## Crystals of three elements, with calculated band gap, elastic constant C12, density and maximum zone-centre phonon frequency without LO shift

Values of band gap, elastic constant C12, density and maximum zone-centre phonon frequency without LO shift for 12 crystals of three elements. They were calculated in CP2K with rev-vdW-DF2.

| crystal | structure | band gap (eV) | C12 (GPa) | density (g/cm³) | max. phonon at Γ, no LO shift (cm⁻¹) |
|---|---|---|---|---|---|
| TaMoSe4 | P-6m2 | 0.000 | 52 | 7.6 | 331.21 |
| ZrTiC2 | P4/mmm | 0.000 | 141 | 5.8 | 638.97 |
| Li2AlAg | F-43m | 0.000 | 42 | 4.0 | 389.97 |
| TiSiC2 | P-6m2 | 0.000 | 299 | 3.6 | 787.38 |
| ZnIn2Ag | Heusler | 0.000 | 50 | 7.7 | 86.44 |
| Ti2Se3S | P3m1 | 0.000 | 44 | 4.7 | 349.15 |
| Sr2ZnP2 | I4/mmm | 0.342 | 27 | 3.4 | 399.09 |
| PtSnS4 | P-3m1 | 0.490 | 45 | 5.9 | 338.34 |
| SrP2C | R-3m | 0.928 | 25 | 2.2 | 1256.94 |
| Al2TeSe | R3m | 1.022 | 21 | 3.8 | 438.11 |
| Al3AsP2 | I-4m2 | 1.538 | 30 | 2.8 | 432.31 |
| BaAl2Te4 | I422 | 1.670 | 18 | 4.7 | 344.93 |

Elastic constant C12 and band gap tend to move in opposite directions. Where the elastic constant C12 is higher, the band gap is mostly smaller. Compare PtSnS4 with Li2AlAg. PtSnS4 has the higher elastic constant C12 (45 GPa against 42 GPa), but its band gap is larger (0.490 eV against 0.000 eV). For elastic constant C12, the top value is 299 GPa, for TiSiC2. The bottom value is 18 GPa, for BaAl2Te4. The 3 crystals that contain titanium have a mean elastic constant C12 of 161 GPa. The others have a mean elastic constant C12 of 34 GPa.